The table covers 13 point defects in crystals that contain oxygen. Its columns give the gap between filled and empty levels and maximum atomic spin moment. Every value comes from a calculation with HSE06+D3(BJ)-ATM in the unnamed plane-wave code. The crystal structures were relaxed beforehand with PBE.

| crystal | crystal structure | defect | gap between filled and empty levels (eV) | max. spin moment of an atom (μB) |
|---|---|---|---|---|
| ZnCd3O4 | P-43m | Zn vacancy, cell of 31 atoms | 0.0 | 0.38 |
| Li2TaNbO6 | R3 | Nb vacancy, cell of 39 atoms | 0.0 | 0.94 |
| TaNbO5 | P2_1/m | Nb interstitial, cell of 29 atoms | 0.2 | 0.57 |
| ZnCdO2 | Pmm2 | Cd vacancy, +1% biaxial strain in the (100) plane, cell of 31 atoms | 0.2 | 0.40 |
| Hf3TiO8 | I-42m | H interstitial, cell of 25 atoms | 0.6 | 0.64 |
| ZrTiN2O | Cc | N vacancy (site 1 of 2), cell of 29 atoms | 0.6 | 0.47 |
| ZrHf2Si4SnO16 | Immm | Si vacancy (site 2 of 2), cell of 23 atoms | 0.7 | 1.03 |
| Al2O3 | C2/m | Al vacancy (6-fold site), cell of 29 atoms | 0.8 | 0.65 |
| NaTi2BiO6 | C2/m | F-doped, cell of 30 atoms | 1.2 | 0.13 |
| Mg2As2O7 | C2/m | Si-doped, cell of 33 atoms | 1.7 | 0.38 |
| Ba2SrZr2SnO9 | Cmmm | N-doped, cell of 30 atoms | 2.3 | 0.66 |
| GeO2 | C2/m | V-doped, cell of 36 atoms | 2.8 | 0.72 |
| Y2Si2O7 | C2/m | Si vacancy, cell of 32 atoms | 2.8 | 0.90 |

Sorting by the gap between filled and empty levels does not sort the maximum atomic spin moment in any clear way.